Calculated net spin moment per atom, ionisation energy and electron affinity of films that contain oxygen

The entries of the following table give the net spin moment per atom, ionisation energy and electron affinity of 8 films that contain oxygen, as computed with r2SCAN in the unnamed plane-wave code. The crystal structures used here had been relaxed beforehand with PBE.

```
crystal             crystal structure                     film  net moment per atom (μB)  ionisation energy (eV)  electron affinity (eV)
MgZn3CdCuO6(10-10)                  –  10 Å, Cu at the surface                      0.08                     6.2                     5.2
TiVO4(100)                     Pmn2_1                    4.4 Å                      0.17                     5.7                     5.4
Zn4NiO5(10-10)                      –  14 Å, Ni at the surface                      0.20                     5.7                     4.6
Ni2O3(0001)                      R-3c                    6.6 Å                      0.40                     5.6                     5.5
La2AlFeO6(11-20)                  R-3                   11.1 Å                      0.50                     5.5                     4.1
TiTaO4(110)                    I4_1md                    4.8 Å                      0.17                     4.2                     4.1
MgCoO2(100)                    Pmn2_1                    8.2 Å                      0.75                     4.0                     3.1
Na5La3Sm2O10(110)                   –   8 Å, Sm at the surface                      0.50                     3.5                     2.5
```

In these crystals, a larger net spin moment per atom generally goes along with a lower ionisation energy. A counterexample is provided by Ni2O3(0001), whose net spin moment per atom of 0.40 μB is larger than the 0.17 μB of TiTaO4(110), while its ionisation energy of 5.6 eV is higher than that of TiTaO4(110), which is 4.2 eV. Among all entries, the largest net spin moment per atom is found for MgCoO2(100) and the smallest net spin moment per atom for MgZn3CdCuO6(10-10), with values of 0.75 μB and 0.08 μB respectively.